Table of minimum direct gap and effective electron mass for crystals that contain oxygen

Below you'll find 7 crystals that contain oxygen with their minimum direct gap and effective electron mass. These are calculated values. The method was PBE+U, run in SIESTA. Before these calculations, the structures were relaxed with LDA.

```
crystal       structure  minimum direct gap (eV)  electron mass (mₑ)
Mg2TiGeO6            R3                      3.7                1.44
TiMn2SnO6            R3                      1.6                1.38
TiSiO4             Cmmm                      1.5                0.90
La2Ti3Ag2O10     I4/mmm                      2.4                0.66
La2Zr3Ag2O10     I4/mmm                      2.0                0.62
La2Hf3Ag2O10     I4/mmm                      1.9                0.60
KLaHf2O6           Pmm2                      3.7                0.60
```

- The series La2Ti3Ag2O10 0.66 mₑ, La2Zr3Ag2O10 0.62 mₑ, La2Hf3Ag2O10 0.60 mₑ changes only one element, down the periodic table. The effective electron mass falls throughout.
- I see no clear relation between minimum direct gap and effective electron mass in this table.
- Averaged over the 4 crystals that contain lanthanum, the effective electron mass is 0.62 mₑ. For the rest it is 1.24 mₑ.